For each of 17 gallium vacancies, the table gives maximum shift of a host atom, outward shift of the neighbours and maximum gap near the Fermi level. These are PBEsol results obtained with VASP.

| crystal | crystal structure | defect | max. shift of a host atom (Å) | mean outward shift of neighbours (Å) | max. gap near the Fermi level (eV) |
|---|---|---|---|---|---|
| GaInO3 | R-3 | Ga vacancy, cell of 39 atoms | 0.281 | 0.201 | 1.461 |
| ScGa2InO6 | R3 | Ga vacancy (site 2 of 2), cell of 39 atoms | 0.268 | 0.199 | 2.799 |
| MgGa2O4 | Imma | Ga vacancy (4-fold site), cell of 27 atoms | 0.198 | 0.194 | 2.061 |
| GaAlN2 | Cm | Ga vacancy (site 3 of 3), cell of 35 atoms | 0.162 | 0.155 | 2.179 |
| BaCaGa4O8 | Imm2 | Ga vacancy, cell of 27 atoms | 0.273 | 0.145 | 2.741 |
| GaAlP2 | Pm | Ga vacancy (site 3 of 3), cell of 23 atoms | 0.156 | -0.084 | 1.202 |
| GaIn3P4 | R3m | Ga vacancy, cell of 31 atoms | 0.544 | -0.119 | 0.541 |
| Al5Ga3As5N3 | Cm | Ga vacancy (next to 2 As and 2 N), cell of 31 atoms | 1.004 | -0.120 | 0.564 |
| AlGa4In2P7 | Imm2 | Ga vacancy (site 1 of 4), cell of 27 atoms | 0.165 | -0.135 | 1.088 |
| GaInP2 | P3m1 | Ga vacancy, cell of 35 atoms | 0.521 | -0.174 | 0.700 |
| GaInAsP | Pm | Ga vacancy (site 3 of 3), cell of 23 atoms | 0.437 | -0.190 | 0.272 |
| Ga3AsP2 | Cm | Ga vacancy (site 4 of 6), cell of 35 atoms | 0.319 | -0.238 | 0.804 |
| GaAlSb2 | Pm | Ga vacancy (site 2 of 3), cell of 23 atoms | 0.384 | -0.284 | 0.369 |
| AlGa4As5 | R3m | Ga vacancy (site 1 of 4), cell of 29 atoms | 0.331 | -0.290 | 0.282 |
| Al3Ga3As4P2 | P3m1 | Ga vacancy (site 2 of 3), cell of 35 atoms | 0.316 | -0.310 | 0.418 |
| Ga2HgSe4 | I-4 | Ga vacancy (site 1 of 2), cell of 34 atoms | 0.895 | -0.319 | 0.462 |
| Ga6AsP5 | P3m1 | Ga vacancy (site 6 of 6), cell of 35 atoms | 0.369 | -0.331 | 0.517 |

Outward shift of the neighbours ranges from -0.331 Å for the Ga vacancy in Ga6AsP5 to 0.201 Å for the Ga vacancy in GaInO3. In most cases, the larger the outward shift of the neighbours, the larger the maximum gap near the Fermi level. The tendency does not hold for the Ga vacancy in GaInAsP and the Ga vacancy in Ga6AsP5. Although the outward shift of the neighbours of the Ga vacancy in GaInAsP (-0.190 Å) is larger than that of the Ga vacancy in Ga6AsP5 (-0.331 Å), its maximum gap near the Fermi level (0.272 eV) is smaller than that of the Ga vacancy in Ga6AsP5 (0.517 eV). Although the Ga vacancy in GaInO3 and the Ga vacancy in ScGa2InO6 are nearly equal in outward shift of the neighbours, at 0.201 Å and 0.199 Å, their maximum gap near the Fermi level differs clearly, at 1.461 eV and 2.799 eV.